Calculated outward shift of the neighbours, maximum shift of a host atom, gap between filled and empty levels and defect formation energy of point defects in crystals that contain zirconium

For 6 point defects in crystals that contain zirconium, the outward shift of the neighbours, maximum shift of a host atom, gap between filled and empty levels and defect formation energy were calculated with r2SCAN, using VASP. The results are collected in the following table.

| crystal | crystal structure | defect | mean outward shift of neighbours (Å) | max. shift of a host atom (Å) | gap between filled and empty levels (eV) | defect formation energy (eV) |
|---|---|---|---|---|---|---|
| Zr3N4 | I-43d | N vacancy, cell of 27 atoms | 0.005 | 0.123 | 0.00 | 0.14 |
| Mg2Zr3O8 | P6_3mc | Zr-on-Mg antisite (4-fold site), cell of 26 atoms | -0.021 | 0.363 | 0.64 | 0.80 |
| ZrTiPt2Sn2 | R3m | Pt-on-Ti antisite, cell of 24 atoms | 0.056 | 0.059 | 0.00 | 3.76 |
| ZrCoBi | half-Heusler | Bi vacancy, cell of 23 atoms | 0.050 | 0.050 | 0.00 | 5.03 |
| ZrHf3O8 | Amm2 | Hf vacancy (site 1 of 2), cell of 23 atoms | 0.035 | 0.294 | 0.98 | 17.16 |
| ZrSiO4 | I4_1/a | Zr vacancy, cell of 23 atoms | 0.209 | 0.590 | 0.00 | 18.03 |

As a tendency, the outward shift of the neighbours increased along with the defect formation energy across the table. One exception was the Hf vacancy in ZrHf3O8: its defect formation energy was higher than that of the Pt-on-Ti antisite in ZrTiPt2Sn2 (17.16 eV against 3.76 eV), yet its outward shift of the neighbours, 0.035 Å, was smaller than the 0.056 Å of the Pt-on-Ti antisite in ZrTiPt2Sn2. The values of the outward shift of the neighbours spanned the range between the Zr-on-Mg antisite in Mg2Zr3O8, with -0.021 Å, and the Zr vacancy in ZrSiO4, with 0.209 Å. The defect energies referred to neutral defects and to atoms exchanged with the pure elements.